**A table of effective hole mass, effective electron mass and minimum direct gap for crystals of three elements**

The table below lists the effective hole mass, effective electron mass and minimum direct gap of 13 crystals of three elements, all calculated with PBE in FLEUR. The structures we used were relaxed beforehand with a different method, PBEsol.

```
crystal                    hole mass (mₑ)  electron mass (mₑ)  minimum direct gap (eV)
Pb2SeS (P3m1)                         0.3                0.30                     1.14
AgAuO (Cmme)                          0.3                0.43                     0.61
GaBP2 (P3m1)                          0.3                0.33                     1.02
MgPbS2 (R-3m)                         0.3                0.31                     1.42
ScAgS2 (R3m)                          0.4                0.67                     1.90
ZnBeS2 (P-4m2)                        0.4                0.41                     3.19
AlGa2N3 (I-4m2)                       0.5                0.21                     2.45
KYS2 (R-3m)                           0.6                0.56                     2.97
Li2SnO2 (P-3m1)                       1.0                0.53                     1.16
SrTiO3 (cubic perovskite)             1.2                0.54                     2.23
GeSnO3 (Amm2)                         1.6                0.36                     2.69
YAlN2 (R3m)                           2.3                0.25                     2.56
SrSb2O6 (P-31m)                       3.8                0.41                     3.35
```

When we compare the effective hole mass with the minimum direct gap, we see that a larger effective hole mass usually comes with a larger minimum direct gap. One case that goes against this is SrTiO3 compared with ZnBeS2. With an effective hole mass of 1.2 mₑ against 0.4 mₑ, SrTiO3 has the larger effective hole mass, but its minimum direct gap of 2.23 eV is smaller than the 3.19 eV of ZnBeS2. The 5 crystals that contain sulfur have a mean effective hole mass of 0.4 mₑ, compared with 1.4 mₑ for the others.